### Crystals that contain rhenium: mean nearest-neighbour distance, density and formation energy

Calculated mean nearest-neighbour distance, density and formation energy for 10 crystals that contain rhenium. Method: PBEsol. Code: GPAW. The mean atomic mass column comes from the formula, not from the calculations.

| crystal | mean nearest-neighbour distance (Å) | density (g/cm³) | mean atomic mass (u) | formation energy (eV/atom) |
|---|---|---|---|---|
| ReC2 (P6_3/mmc) | 2.107 | 12.4 | 70 | 1.328 |
| GaHgRe2 (P4/mmm) | 2.659 | 17.0 | 161 | 0.653 |
| ReW4 (R-3m) | 2.712 | 19.8 | 184 | 0.041 |
| CoReGe2 (P2_1) | 2.392 | 12.0 | 98 | -0.075 |
| ZrRe2 (P6_3/mmc) | 2.734 | 15.1 | 155 | -0.350 |
| HfRe2 (P6_3/mmc) | 2.721 | 18.1 | 184 | -0.372 |
| NbReB (Fmmm) | 2.369 | 13.1 | 97 | -0.426 |
| YRe2SiB (Cmcm) | 2.256 | 10.5 | 100 | -0.451 |
| BaNaRePbO6 (F-43m) | 2.113 | 7.9 | 65 | -1.902 |
| BaReO3 (P6_3/mmc) | 2.172 | 8.4 | 74 | -1.982 |

Where the density is higher, the mean atomic mass is mostly higher as well. One case that does not fit: ReC2 against YRe2SiB. The density of ReC2 is higher (12.4 g/cm³ against 10.5 g/cm³). Its mean atomic mass is lower (70 u against 100 u). The atoms of YRe2SiB are heavier than those of ReC2, yet YRe2SiB is less dense. They take up more room: 15.78 Å³ per atom against 9.42 Å³. Density is mean atomic mass over volume per atom, so this explains it. The density of ReW4 is the highest here, 19.8 g/cm³. That of BaNaRePbO6 is the lowest, 7.9 g/cm³.